Point defects in crystals that contain copper: substitution energy and change in volume per atom

This table gives calculated values of the substitution energy and change in volume per atom for 9 point defects in crystals that contain copper. The calculations used r2SCAN as implemented in the unnamed code.

```
crystal     crystal structure                      defect  substitution energy (eV)  change in volume (%)
HfCu2P2                 P-3m1  Sc-doped, cell of 30 atoms                      -0.7                   0.2
AlCuS2                  I-42d  Pb-doped, cell of 32 atoms                       3.3                   3.5
Cu                        fcc  Ga-doped, cell of 27 atoms                      -0.5                   0.8
KCu4S3                 P4/mmm   Y-doped, cell of 32 atoms                      -1.1                  -2.7
Cu2O                    Pn-3m  Rh-doped, cell of 24 atoms                       1.1                   0.5
CaCuO2                 P4/mmm   F-doped, cell of 32 atoms                      -1.4                   0.9
Cu2ZnSnSe4              I-42m   Y-doped, cell of 32 atoms                      -3.0                   1.0
Ba2CuO3                  Immm   N-doped, cell of 30 atoms                       4.3                   1.0
Cu2ZnSnS4                 I-4   Y-doped, cell of 32 atoms                      -3.3                   1.1
```

Among these crystals, the substitution energy is highest for N-doped Ba2CuO3 and lowest for Y-doped Cu2ZnSnS4, at 4.3 eV and -3.3 eV respectively. There is no obvious connection here between the substitution energy and the change in volume per atom. Of the crystals listed, 3 contain oxygen. Their mean substitution energy is 1.3 eV, while that of the others is -0.9 eV. All defects considered are neutral. Their energies refer to atoms exchanged with the pure elements.